Crystals of three elements: calculated minimum direct gap, formation energy and mean nearest-neighbour distance

We calculated the minimum direct gap, formation energy and mean nearest-neighbour distance of 9 crystals of three elements with LDA in CP2K. The results are collected in the table.

| crystal | minimum direct gap (eV) | formation energy (eV/atom) | mean nearest-neighbour distance (Å) |
|---|---|---|---|
| Zn2AsI (P3m1) | 0.2 | -0.346 | 2.45 |
| ZrSn3S8 (R-3m) | 0.4 | -0.742 | 2.55 |
| BiSbS3 (Cc) | 0.7 | -0.277 | 2.56 |
| Zn5Se4S (R3m) | 1.2 | -0.730 | 2.38 |
| ZnSnO2 (P4/nmm) | 1.4 | -1.304 | 2.04 |
| Al5BP6 (Cm) | 1.4 | -0.519 | 2.18 |
| AlPS4 (I222) | 2.3 | -0.682 | 2.08 |
| MgTiO3 (Pnma) | 2.5 | -3.189 | 1.95 |
| CdTiO3 (R-3) | 3.1 | -2.549 | 1.93 |

Of the crystals listed, BiSbS3 has the highest formation energy (-0.277 eV/atom) and MgTiO3 the lowest (-3.189 eV/atom). In general, the formation energy is higher where the mean nearest-neighbour distance is larger. ZrSn3S8 does not follow this tendency: its mean nearest-neighbour distance is larger than that of Al5BP6 (2.55 Å compared with 2.18 Å), yet its formation energy is lower (-0.742 eV/atom compared with -0.519 eV/atom). Of the crystals in the table, 3 contain oxygen. Their mean formation energy is -2.347 eV/atom, while the others average -0.549 eV/atom.